**Computed formation energy, mean nearest-neighbour distance and density for crystals that contain tantalum**

Using PBE+D3(BJ) in VASP, we calculated the formation energy, mean nearest-neighbour distance and density of 12 crystals that contain tantalum, and the results are listed below. Unlike the other columns, the mean atomic mass comes straight from the formula rather than from the calculations.

| crystal | formation energy (eV/atom) | mean nearest-neighbour distance (Å) | mean atomic mass (u) | density (g/cm³) |
|---|---|---|---|---|
| YTaBr8 (P2) | -1.4894 | 2.5522 | 90.9 | 4.6 |
| Ti2TaSnSe8 (P2/m) | -0.7963 | 2.5848 | 85.6 | 6.3 |
| TiTaSe2S2 (C2/m) | -1.1299 | 2.4757 | 75.1 | 6.3 |
| Zr2TiTaSe8 (C2/m) | -1.1266 | 2.6257 | 86.9 | 6.4 |
| TaMoSeS3 (P-3m1) | -0.9619 | 2.4549 | 75.3 | 6.7 |
| Ta2NbReS8 (P3m1) | -0.9794 | 2.4441 | 74.8 | 6.8 |
| Ta4MoS8 (P-3m1) | -1.0834 | 2.4625 | 82.8 | 8.0 |
| TaWMo2Se8 (P-6m2) | -0.6693 | 2.5466 | 99.0 | 8.2 |
| TaWTe2S2 (P3m1) | -0.5740 | 2.5485 | 114.0 | 8.9 |
| Ta2PtWSe8 (P3m1) | -0.5013 | 2.5669 | 114.4 | 9.2 |
| Ta2Te3Se (P3m1) | -0.4319 | 2.7248 | 137.3 | 9.4 |
| TaWTe3Se (Pm) | -0.2836 | 2.7073 | 137.8 | 9.6 |

For density, the extremes are TaWTe3Se (9.6 g/cm³), with the highest value, and YTaBr8 (4.6 g/cm³), with the lowest value. On the whole, formation energy and density go together here: where the formation energy is higher, the density is usually higher too. Counterexample: Ti2TaSnSe8, formation energy -0.7963 eV/atom, density 6.3 g/cm³, against Ta4MoS8, formation energy -1.0834 eV/atom, density 8.0 g/cm³. The formation energy is higher for Ti2TaSnSe8, the density lower. On average, the density is 9.3 g/cm³ for the 3 crystals that contain tellurium, and 6.9 g/cm³ for the others.